Minimum optical phonon frequency, elastic constant C12 and volume per atom of crystals that contain aluminium

The table below gives the minimum optical phonon frequency, elastic constant C12 and volume per atom of 8 crystals that contain aluminium. I calculated all values with MEAM in LAMMPS.

| crystal | min. optical phonon at Γ (cm⁻¹) | C12 (GPa) | volume per atom (Å³) |
|---|---|---|---|
| Al5Co4Ni (P4/m) | 95.9 | 94.26 | 11.76 |
| Al3Co (P4/mmm) | 128.1 | 92.13 | 14.09 |
| MgAl (R-3m) | 160.2 | 32.32 | 19.88 |
| TiAl2Ni3 (P-3m1) | 157.2 | 125.36 | 12.21 |
| Al3Co (P-6m2) | 105.1 | 109.42 | 14.84 |
| Al4Co (R-3m) | 104.0 | 93.20 | 15.02 |
| MgAl7 (R-3m) | 58.6 | 50.69 | 17.30 |
| Al3Fe4 (I4/mmm) | 100.9 | 155.08 | 12.53 |

The elastic constant C12 is highest for Al3Fe4 and lowest for MgAl, with values of 155.08 GPa and 32.32 GPa. A higher elastic constant C12 usually goes with a smaller volume per atom in this table.

Al3Fe4 does not fit this tendency: its elastic constant C12 is higher than that of Al5Co4Ni (155.08 GPa against 94.26 GPa), yet its volume per atom is larger (12.53 Å³ against 11.76 Å³). Al5Co4Ni and Al4Co are almost alike in elastic constant C12, at 94.26 GPa and 93.20 GPa, while their volume per atom differs clearly, being 11.76 Å³ for Al5Co4Ni and 15.02 Å³ for Al4Co.